This table gives the onset of strong absorption, refractive index at 589 nm and extinction coefficient at 193 nm of 6 crystals that contain magnesium, as obtained from mTASK calculations carried out in VASP. We did not relax the structures again. They had already been relaxed with HSE06.

```
crystal         structure  onset of absorption above 10 per μm (eV)  refractive index at 589 nm  extinction coefficient at 193 nm
MgSe          zinc blende                                       6.7                       1.832                              0.11
Mg2GaAgS4           I-42m                                       4.6                       2.027                              0.66
Mg4GaInAg2S8         Amm2                                       4.3                       2.030                              0.89
Mg2InAgS4           I-42m                                       4.1                       2.031                              1.12
Mg2C3                Pnnm                                       4.0                       2.315                              1.80
Mg2SiSnAs4            I-4                                       2.8                       2.934                              2.11
```

- At the two ends of the range in refractive index at 589 nm are Mg2SiSnAs4, with 2.934, and MgSe, with 1.832.
- The order of the crystals by refractive index at 589 nm is the exact reverse of their order by onset of strong absorption.
- If the table is split into the 3 crystals that contain sulfur and the others, the mean refractive index at 589 nm is 2.029 for the first group and 2.360 for the second.